The table lists gap between filled and empty levels, maximum atomic spin moment and distance to the site's neighbours for 8 point defects in crystals that contain indium, calculated at the r2SCAN level with the unnamed plane-wave code.

```
crystal    crystal structure                             defect  gap between filled and empty levels (eV)  max. spin moment of an atom (μB)  mean distance to neighbours (Å)
GaInSe2                    –  Zn-doped, sheet, cell of 32 atoms                                       0.2                              0.08                            2.494
InCuSe2                I-42d                             25% Fe                                       0.0                              2.90                            2.440
CuInS2                 I-42d         Ta-doped, cell of 32 atoms                                       0.0                              0.97                            2.393
In2CdO4               spinel                             25% Mg                                       0.0                              0.14                            2.120
CrIn2TeO8               Cmmm          F-doped, cell of 24 atoms                                       0.3                              2.48                            2.013
InGaZnO4                 R3m         Fe-doped, cell of 49 atoms                                       1.3                              3.95                            1.960
InHO2                 Pmn2_1          P-doped, cell of 32 atoms                                       1.0                              0.24                            1.930
Na3InP2O8               C2/m         Si-doped, cell of 56 atoms                                       0.6                              0.58                            1.626
```

The table gives no sign of a systematic relation between maximum atomic spin moment and gap between filled and empty levels. The maximum atomic spin moment ranges from 0.08 μB for Zn-doped GaInSe2 to 3.95 μB for Fe-doped InGaZnO4.